Calculated values of the defect formation energy and outward shift of the neighbours are reported here for 12 germanium vacancies. All calculations used MACE-MPA-0 as implemented in MACE 0.3.16.

```
crystal,crystal structure,defect,defect formation energy (eV),mean outward shift of neighbours (Å)
Si2GeSn,P-4m2,"Ge vacancy, cell of 31 atoms",2.36,-0.38
SiGe,C2/c,"Ge vacancy, cell of 31 atoms",1.50,-0.38
Si4GeC3,Amm2,"Ge vacancy, cell of 31 atoms",-0.34,-0.36
SiGe7,Pmm2,"Ge vacancy (site 5 of 5), cell of 31 atoms",2.24,-0.30
Ge,P6_3/mmc,"Ge vacancy (site 2 of 2), cell of 31 atoms",1.96,-0.27
Si5Ge3,Pm,"Ge vacancy (site 5 of 6), cell of 31 atoms",2.43,-0.26
Si3Ge2SnN8,Pm,"Ge vacancy (site 1 of 2), cell of 27 atoms",7.83,-0.16
MoSiGe,I4mm,"Ge vacancy, cell of 26 atoms",1.47,0.00
Cs2TiGe3O9,P6_3/m,"Ge vacancy, cell of 29 atoms",9.96,0.09
Ge4SeS7,R3m,"Ge vacancy (next to 6 S), cell of 23 atoms",4.22,0.16
HfGeO4,Cmmm,"Ge vacancy, cell of 23 atoms",10.16,0.25
Si3Ge3N8,Cc,"Ge vacancy (site 3 of 3), cell of 27 atoms",7.64,0.25
```

A higher defect formation energy is, for the most part, accompanied by a larger outward shift of the neighbours. The tendency does not hold for the Ge vacancy in Si2GeSn and the Ge vacancy in MoSiGe. Although the Ge vacancy in Si2GeSn has a higher defect formation energy (2.36 eV, against 1.47 eV for the Ge vacancy in MoSiGe), its outward shift of the neighbours of -0.38 Å is smaller than the 0.00 Å of the Ge vacancy in MoSiGe. A mean outward shift of the neighbours of -0.20 Å is found for the 8 entries that contain silicon, as against 0.06 Å for the others. The defects considered are neutral. Their energies are given for exchange of atoms with the pure elements.